### Data brief: elastic constant C11 and Young's modulus of crystals of space group R-3m

For each of 8 crystals of space group R-3m, the table gives the elastic constant C11 and Young's modulus as calculated with PET-OMat-S+D3(BJ) in UPET 0.3.1.

| crystal | C11 (GPa) | Young's modulus (GPa) |
|---|---|---|
| Al3Ga4InN8 | 451.1 | 351.6 |
| Sc2AlInN4 | 384.7 | 301.4 |
| Sc3In2N5 | 372.2 | 285.1 |
| Bi2S3 | 83.3 | 48.6 |
| Bi2Se3 | 77.4 | 50.0 |
| La2Se3 | 66.8 | 34.7 |
| Bi2Te3 | 66.8 | 46.5 |
| Ba2PI | 49.4 | 37.0 |

The Young's modulus and the elastic constant C11 broadly move together: crystals with a higher Young's modulus generally have a higher elastic constant C11. Bi2Se3 and Bi2S3 run against this: Bi2Se3 has the higher Young's modulus (50.0 GPa against 48.6 GPa), yet its elastic constant C11 is lower, 77.4 GPa against 83.3 GPa. Splitting the table, the 3 crystals that contain indium give a mean elastic constant C11 of 402.7 GPa, and the rest give 68.7 GPa. Along the series Bi2S3 83.3 GPa, Bi2Se3 77.4 GPa, Bi2Te3 66.8 GPa, where one element moves down its group, the elastic constant C11 falls at every step. Al3Ga4InN8 has the highest elastic constant C11 (451.1 GPa), while Ba2PI has the lowest elastic constant C11 (49.4 GPa).